# Films with (001) faces: density of states near the Fermi level, mean nearest-neighbour distance, work function and surface energy

The table lists the density of states near the Fermi level, mean nearest-neighbour distance, work function and surface energy of 9 films with (001) faces, calculated with PBEsol in VASP.

| crystal | crystal structure | film | DOS within 0.2 eV of the Fermi level (states/eV per atom) | mean nearest-neighbour distance (Å) | work function (eV) | surface energy (J/m²) |
|---|---|---|---|---|---|---|
| In(001) | I4/mmm | 9.0 Å | 0.5 | 3.30 | 4.0 | 0.5 |
| Li(001) | fcc | 12.9 Å | 0.5 | 3.04 | 3.2 | 0.5 |
| AuSn4(001) | Ccce | 13.1 Å | 0.5 | 2.77 | 4.2 | 0.6 |
| Ni3Sn2Bi2(001) | C2/m | 10.5 Å | 0.5 | 2.56 | 4.2 | 0.6 |
| Cd(001) | I4/mmm | 13.0 Å | 0.4 | 2.93 | 3.8 | 0.9 |
| Ti2WSi6(001) | C2/m | 9.1 Å | 0.6 | 2.57 | 4.9 | 2.0 |
| TiSi(001) | Pnma | 9.9 Å | 0.8 | 2.45 | 4.1 | 2.7 |
| ZrTi2N3(001) | Immm | 18.4 Å | 0.4 | 2.10 | 3.4 | 3.1 |
| Fe(001) | fcc | 10.2 Å | 1.3 | 2.38 | 4.9 | 3.1 |

The 3 crystals in the table that contain titanium differ in mean surface energy from the others: 2.6 J/m² compared with 1.0 J/m². The table shows a tendency for the surface energy and the mean nearest-neighbour distance to vary in opposite directions. Although Cd(001) has a higher surface energy than Ni3Sn2Bi2(001) (0.9 J/m² and 0.6 J/m²), its mean nearest-neighbour distance of 2.93 Å is larger than the 2.56 Å of Ni3Sn2Bi2(001).